The table below gives density of states near the Fermi level and volume per atom for 7 crystals that contain titanium. All values were obtained from MS-PBEl calculations carried out in VASP.

| crystal | structure | DOS within 0.2 eV of the Fermi level (states/eV per atom) | volume per atom (Å³) |
|---|---|---|---|
| TiCrSiC3 | P3m1 | 0.193 | 11.692 |
| HfTiCN | R3m | 0.286 | 10.983 |
| Ti2AlC | P6_3/mmc | 0.340 | 14.006 |
| TiWSiC3 | P3m1 | 0.370 | 12.196 |
| Ti2WSi2 | P4/mbm | 0.386 | 14.748 |
| TiMoSiC3 | P3m1 | 0.415 | 12.187 |
| Ti2TaSi2 | P4/mbm | 0.435 | 15.288 |

- As a rule, though not without exceptions, the crystals with the larger volumes per atom also show the higher densities of states near the Fermi level.
- Ti2AlC runs against this trend. Its volume per atom is larger than that of TiMoSiC3 (14.006 Å³ against 12.187 Å³), yet its density of states near the Fermi level is lower (0.340 states/eV per atom against 0.415 states/eV per atom).
- In the series TiCrSiC3 11.692 Å³, TiMoSiC3 12.187 Å³, TiWSiC3 12.196 Å³, only one element changes, moving down a group of the periodic table, and the volume per atom rises at each step.
- Of all entries, Ti2TaSi2 shows the largest volume per atom and HfTiCN the smallest, at 15.288 Å³ and 10.983 Å³ respectively.